The rows hold 15 point defects in crystals that contain zirconium. Their change in volume per atom, distance to the site's neighbours and maximum gap near the Fermi level are calculated values, obtained with PBEsol in VASP.

```
crystal     crystal structure                      defect  change in volume (%)  mean distance to neighbours (Å)  max. gap near the Fermi level (eV)
Ba2ZrHfO6              P4/mmm                     12.5% K                 -0.15                             3.00                                3.36
ZrTiPb2O6                I4mm   V-doped, cell of 40 atoms                 -1.46                             2.00                                1.23
ZrHf3O8                  Amm2   V-doped, cell of 24 atoms                 -1.64                             1.85                                2.24
BaZr2PbO6                Pmm2  Bi-doped, cell of 40 atoms                  0.53                             2.39                                2.66
ZrO2                   P2_1/c   F-doped, cell of 24 atoms                  0.70                             2.20                                3.61
ZrTiO4                   C2/m  Sb-doped, cell of 36 atoms                  1.73                             2.01                                2.97
Mg4ZrSnO8                P2/m                    12.5% Bi                  6.39                             2.37                                2.63
ZrHfO4                 Pmn2_1  Ti-doped, cell of 24 atoms                 -2.46                             1.99                                2.68
ZrTi3O8                    Pm   V-doped, cell of 24 atoms                 -0.95                             1.86                                2.67
Sr2ZrTiO6                I4/m  Nb-doped, cell of 40 atoms                 -0.72                             2.00                                2.58
BaSrZrTiO6              F-43m  Bi-doped, cell of 40 atoms                  3.08                             2.17                                1.05
Zr2SiGeO8               P-4m2  Sb-doped, cell of 24 atoms                 -4.21                             1.96                                2.90
ZrMn2SnO6                  R3  Sb-doped, cell of 40 atoms                  0.51                             2.17                                0.61
CaZrTa2O8                  C2   W-doped, cell of 24 atoms                 -0.01                             1.89                                2.72
Zr3HfO8                 P-4m2                    16.7% La                  4.60                             2.34                                3.91
```

Distance to the site's neighbours and change in volume per atom go together, as a rule. A larger distance to the site's neighbours mostly comes with a larger change in volume per atom. Exceptions exist. Take Ba2ZrHfO6 with 12.5% K: its distance to the site's neighbours, 3.00 Å, is larger than that of Bi-doped BaSrZrTiO6, 2.17 Å. Yet its change in volume per atom, -0.15 %, is smaller than that of Bi-doped BaSrZrTiO6, 3.08 %.